## Data set: mean nearest-neighbour distance, band gap and formation energy of crystals of three elements

What follows is a table of mean nearest-neighbour distance, band gap and formation energy for 13 crystals of three elements, computed with ABINIT at the revPBE level.

| crystal | structure | mean nearest-neighbour distance (Å) | band gap (eV) | formation energy (eV/atom) |
|---|---|---|---|---|
| ZnGeN2 | R3m | 1.90 | 0.0 | 0.104 |
| Al2PN | R3m | 2.04 | 0.0 | -0.607 |
| TiGeO3 | cubic perovskite | 2.11 | 2.1 | -1.844 |
| BaTiO3 | cubic perovskite | 2.19 | 1.8 | -2.918 |
| CaTiO3 | cubic perovskite | 2.11 | 1.9 | -2.916 |
| HfTiO4 | P-4m2 | 1.98 | 2.5 | -2.962 |
| B2PN | R3m | 1.70 | 0.4 | -0.185 |
| CaPbS2 | P4/mmm | 2.96 | 0.9 | -1.281 |
| MgSiN2 | P3m1 | 1.80 | 1.4 | -0.680 |
| AlB3N4 | P-43m | 1.65 | 3.7 | -0.821 |
| ZnSiN2 | R3m | 1.79 | 0.6 | -0.341 |
| ZrMoH | Amm2 | 2.04 | 0.0 | -0.045 |
| CaPbTe2 | P4/mmm | 3.27 | 1.1 | -1.033 |

The formation energy ranges from -2.962 eV/atom for HfTiO4 up to 0.104 eV/atom for ZnGeN2. As a rule, though not without exceptions, the crystals whose band gap is larger are those whose formation energy is lower. An example that runs the other way is AlB3N4, whose band gap of 3.7 eV is larger than the 1.8 eV of BaTiO3, while its formation energy, -0.821 eV/atom, is higher than the -2.918 eV/atom found for BaTiO3. A further exception is B2PN, which has a larger band gap than Al2PN (0.4 eV against 0.0 eV), yet its formation energy, at -0.185 eV/atom, is higher than that of Al2PN, which is -0.607 eV/atom. The mean formation energy is -2.660 eV/atom among the 4 crystals that contain oxygen and -0.543 eV/atom among the rest.